Electron affinity, mean nearest-neighbour distance and band gap of films that contain oxygen

We ran r2SCAN+D3(BJ) calculations in the unnamed code for 8 films that contain oxygen. The table shows the resulting electron affinity, mean nearest-neighbour distance and band gap.

| crystal | crystal structure | film | electron affinity (eV) | mean nearest-neighbour distance (Å) | band gap (eV) |
|---|---|---|---|---|---|
| ZrSO(100) | P4/nmm | 14.4 Å | 4.49 | 2.318 | 1.6 |
| CO2(001) | P4_12_12 | 8.5 Å | 3.10 | 1.324 | 6.3 |
| Y2ScAlO6(11-20) | P-6m2 | 7.1 Å | 1.60 | 1.961 | 3.7 |
| LaSbO4(001) | Pbcn | 7.7 Å | 3.67 | 2.002 | 2.8 |
| Rh2O3(0001) | R-3c | 14.0 Å | 4.36 | 1.991 | 0.7 |
| CaRu2O6(11-20) | P-31m | 10.4 Å | 5.10 | 1.910 | 0.3 |
| ScInCu2O4(11-20) | P-3m1 | 4.9 Å | 3.61 | 1.872 | 0.7 |
| SiO2(100) | rutile | 8.4 Å | 3.43 | 1.725 | 5.7 |

Of all crystals in the table, CaRu2O6(11-20) has the largest electron affinity (5.10 eV). Y2ScAlO6(11-20) has the smallest electron affinity (1.60 eV). Compare the electron affinity and band gap columns. Mostly, where the electron affinity is larger, the band gap is smaller. The trend is not strict. For ZrSO(100) the electron affinity is 4.49 eV, for ScInCu2O4(11-20) it is 3.61 eV. So ZrSO(100) has the larger electron affinity. But the band gap of ZrSO(100) (1.6 eV) is larger than that of ScInCu2O4(11-20) (0.7 eV).